### Table of density and volume per atom for crystals of space group R-3

The table lists density and volume per atom for 10 crystals of space group R-3, calculated with PBEsol in VASP. The mean atomic mass is not a calculated result. It follows from the chemical formula.

| crystal | mean atomic mass (u) | density (g/cm³) | volume per atom (Å³) |
|---|---|---|---|
| CaGeH6 | 14.84 | 2.58 | 9.6 |
| Si | 28.09 | 2.63 | 17.7 |
| LaYF6 | 42.73 | 3.48 | 20.4 |
| BaTeH6 | 33.87 | 4.27 | 13.2 |
| Ni6CuS16 | 40.38 | 4.53 | 14.8 |
| CaSiI6 | 103.70 | 4.84 | 35.6 |
| Se | 78.97 | 5.22 | 25.1 |
| TiZnO3 | 32.25 | 5.22 | 10.2 |
| TiSbO3 | 43.52 | 5.27 | 13.7 |
| Ge | 72.63 | 5.84 | 20.7 |

CaGeH6 has the lowest density in the table, at 2.58 g/cm³. The highest density, 5.84 g/cm³, is found for Ge. A higher mean atomic mass mostly goes with a higher density in this set.

The tendency does not hold in every case. Compare LaYF6 and TiZnO3: the former has the higher mean atomic mass (42.73 u against 32.25 u), but its density is lower (3.48 g/cm³ against 5.22 g/cm³). Although the atoms of LaYF6 are heavier than those of TiZnO3, LaYF6 has the lower density, because its volume per atom of 20.4 Å³ exceeds the 10.2 Å³ of TiZnO3. CaSiI6 and TiSbO3 also depart from the tendency. CaSiI6 has the higher mean atomic mass (103.70 u vs. 43.52 u) but the lower density (4.84 g/cm³ vs. 5.27 g/cm³). For CaSiI6 the volume per atom is 35.6 Å³, for TiSbO3 it is 13.7 Å³. This difference outweighs the higher mean atomic mass of CaSiI6 and makes CaSiI6 the less dense crystal. For LaYF6 and TiSbO3, the mean atomic mass is 42.73 u and 43.52 u respectively, nearly the same, whereas the density is 3.48 g/cm³ and 5.27 g/cm³.